# Minimum direct gap and formation energy for a set of crystals of 5 elements

For 11 crystals of 5 elements, the minimum direct gap and formation energy given here were calculated with PBEsol, using VASP 6.6.1. The mean atomic mass is included for reference. It is derived from the composition, not calculated.

<table>
<tr><th>crystal</th><th>minimum direct gap (eV)</th><th>formation energy (eV/atom)</th><th>mean atomic mass (u)</th></tr>
<tr><td>AlGaInSb2P (C222_1)</td><td>0.2</td><td>−0.1578</td><td>81</td></tr>
<tr><td>Al2GaInAs3P (Amm2)</td><td>0.5</td><td>−0.3345</td><td>62</td></tr>
<tr><td>Ba4HfSnPb2O12 (P4/mmm)</td><td>0.5</td><td>−2.3374</td><td>73</td></tr>
<tr><td>Al2Ga4SbAs4P (C2)</td><td>0.6</td><td>−0.3169</td><td>65</td></tr>
<tr><td>AlInHgTe2S2 (C2)</td><td>0.7</td><td>−0.4580</td><td>95</td></tr>
<tr><td>LaYCu2Te2O2 (P4mm)</td><td>1.3</td><td>−1.9037</td><td>80</td></tr>
<tr><td>SnH5CN2Cl3 (Amm2)</td><td>1.5</td><td>−0.5986</td><td>23</td></tr>
<tr><td>Y3CuTeSeS3 (P-6)</td><td>1.7</td><td>−1.1888</td><td>70</td></tr>
<tr><td>BaSrHfTiO6 (P4_2/mmc)</td><td>2.4</td><td>−3.3497</td><td>55</td></tr>
<tr><td>HfSiGeSnO8 (P2)</td><td>2.5</td><td>−2.4623</td><td>44</td></tr>
<tr><td>SrHfTiPbO6 (Pmm2)</td><td>2.8</td><td>−2.9518</td><td>62</td></tr>
</table>

Crystals with a higher formation energy tend, on the whole, to have a smaller minimum direct gap. One departure from this pattern concerns SnH5CN2Cl3 and Ba4HfSnPb2O12. The formation energy of SnH5CN2Cl3 is higher (−0.5986 eV/atom against −2.3374 eV/atom), while its minimum direct gap is larger (1.5 eV against 0.5 eV).